The table lists the entropy at 298 K, elastic constant C13 and linear thermal expansion coefficient at 300 K of 18 crystals of space group P-3m1. All values were calculated with PBEsol in Quantum ESPRESSO 7.5.

\begin{tabular}{lrrr}
\hline
crystal & entropy at 298 K (J/(K·mol of atoms)) & C13 (GPa) & linear thermal expansion at 300 K (×10⁻⁶/K) \\
\hline
La2SO2 & 26 & 74 & 8.93 \\
BaCd2P2 & 37 & 34 & 13.02 \\
SrZn2N2 & 25 & 77 & 11.83 \\
La2SeO2 & 29 & 69 & 9.36 \\
Sc2AlN3 & 14 & 97 & 7.82 \\
YSc2N3 & 17 & 96 & 8.29 \\
GaIn2N3 & 24 & 97 & 14.11 \\
SrCd2As2 & 42 & 30 & 14.52 \\
SiGe & 26 & 32 & 3.74 \\
SrZn2As2 & 37 & 33 & 13.72 \\
CaZn2As2 & 35 & 32 & 14.06 \\
CaCd2Sb2 & 45 & 26 & 15.50 \\
CaCd2As2 & 40 & 31 & 15.33 \\
Y2O3 & 21 & 101 & 10.99 \\
CsAu3Se2 & 53 & 11 & 35.57 \\
CaMg2Sb2 & 36 & 23 & 14.22 \\
La2S3 & 35 & 52 & 11.27 \\
BaMg2As2 & 34 & 27 & 12.80 \\
\hline
\end{tabular}

Of all the crystals, CsAu3Se2 has the largest linear thermal expansion coefficient at 300 K. It is 35.57 ×10⁻⁶/K. At the other end stands SiGe, with 3.74 ×10⁻⁶/K. Crystals with a larger linear thermal expansion coefficient at 300 K mostly have a higher entropy at 298 K as well. The trend fails for GaIn2N3 and La2S3. Their linear thermal expansion coefficient at 300 K values are 14.11 ×10⁻⁶/K and 11.27 ×10⁻⁶/K. Their entropy at 298 K values are 24 J/(K·mol of atoms) and 35 J/(K·mol of atoms). The entropy at 298 K of GaIn2N3 is lower, although its linear thermal expansion coefficient at 300 K is larger.